**Calculated longitudinal speed of sound, estimated Vickers hardness, Poisson's ratio and Debye temperature for crystals that contain arsenic**

This covers 8 crystals that contain arsenic. The longitudinal speed of sound, estimated Vickers hardness, Poisson's ratio and Debye temperature in the table were all obtained from SG4 calculations in VASP.

```
crystal        structure  longitudinal speed of sound (km/s)  estimated Vickers hardness (GPa)  Poisson's ratio  elastic Debye temperature (K)
In2SbAs            P-4m2                                 3.7                                 3             0.31                            207
In2SbAs           Pmn2_1                                 3.7                                 3             0.30                            208
In2SbAs             Pmm2                                 3.7                                 3             0.30                            208
InAs         zinc blende                                 4.0                                 4             0.30                            234
Ga2In5As7            R3m                                 4.2                                 4             0.30                            248
Al4GaAs3N2         I-4m2                                 6.4                                 7             0.30                            443
Al4GaSb2As3        I-4m2                                 5.1                                 5             0.28                            318
Al4GaAs3P2         I-4m2                                 6.1                                 6             0.27                            407
```

Going up in longitudinal speed of sound, the Debye temperature mostly goes up as well: a higher longitudinal speed of sound tends to come with a higher Debye temperature. Al4GaAs3N2 has the highest Debye temperature in the table (443 K), and In2SbAs (P-4m2) has the lowest Debye temperature (207 K). The mean Debye temperature is 221 K among the 5 crystals that contain indium and 389 K among the remaining ones.